Calculated band gaps for crystals of space group C2/m that contain oxygen

We calculated the band gaps of 14 crystals of space group C2/m that contain oxygen with PBEsol. The calculations were run in FLEUR, and the results are collected in the table below. The crystal structures were relaxed beforehand with PBE, a different method from the one used for the values here. The mean atomic mass listed here follows from the formula alone and is not an output of the calculations.

| crystal | mean atomic mass (u) | band gap (eV) |
|---|---|---|
| Sr2HfSnO6 | 57 | 3.7 |
| Hf3SiO8 | 58 | 2.6 |
| ZnSiO3 | 28 | 2.6 |
| Ba2TaBiO6 | 76 | 2.5 |
| Zn2Al2GaInO8 | 36 | 2.3 |
| ZrTiZn2O6 | 37 | 2.3 |
| ZrHfTi2O8 | 41 | 2.1 |
| SiGe3O8 | 31 | 1.9 |
| In2Ge2O7 | 44 | 1.7 |
| Ge3SnO8 | 39 | 0.8 |
| ZnSnO3 | 46 | 0.6 |
| BaBiO3 | 79 | 0.0 |
| Hf3NbO8 | 63 | 0.0 |
| Ti3NbO8 | 30 | 0.0 |

For these crystals the mean atomic mass and the band gap appear unrelated, at least in any way that is clear from the table.